## Calculated mean nearest-neighbour distance and surface energy of films that contain platinum

Calculated values of mean nearest-neighbour distance and surface energy are given below for 9 films that contain platinum. All calculations were performed with PET-OMat-S in UPET 0.3.1.

| crystal | crystal structure | film | mean nearest-neighbour distance (Å) | surface energy (J/m²) |
|---|---|---|---|---|
| Ni4Pt3(100) | C2/m | 10.7 Å | 2.51 | 2.5 |
| ZrPtSi2(010) | Pmc2_1 | 13.9 Å | 2.54 | 2.1 |
| Pd5PtSi3(010) | Amm2 | 11.2 Å | 2.43 | 1.4 |
| NiPtGe2(010) | P2_1/m | 7.2 Å | 2.39 | 1.1 |
| AlIn3Pt2(010) | Cmmm | 12.5 Å | 2.65 | 0.9 |
| HfPtSi2(010) | Pmn2_1 | 11.4 Å | 2.52 | 1.6 |
| CoPtSiGe(010) | Pmc2_1 | 6.0 Å | 2.31 | 1.6 |
| Fe3Pt(111) | Cu3Au type | 6.5 Å | 2.60 | 2.0 |
| Ni3Pt2(100) | C2/m | 11.2 Å | 2.51 | 2.4 |

The mean nearest-neighbour distance and the surface energy do not appear to be related in any clear way here. Values of surface energy of 2.5 J/m² for Ni4Pt3(100) and 1.6 J/m² for HfPtSi2(010) are found, despite nearly equal values of mean nearest-neighbour distance of 2.51 Å and 2.52 Å. Of the listed crystals, Ni4Pt3(100) has the highest surface energy, at 2.5 J/m², and AlIn3Pt2(010) the lowest, at 0.9 J/m².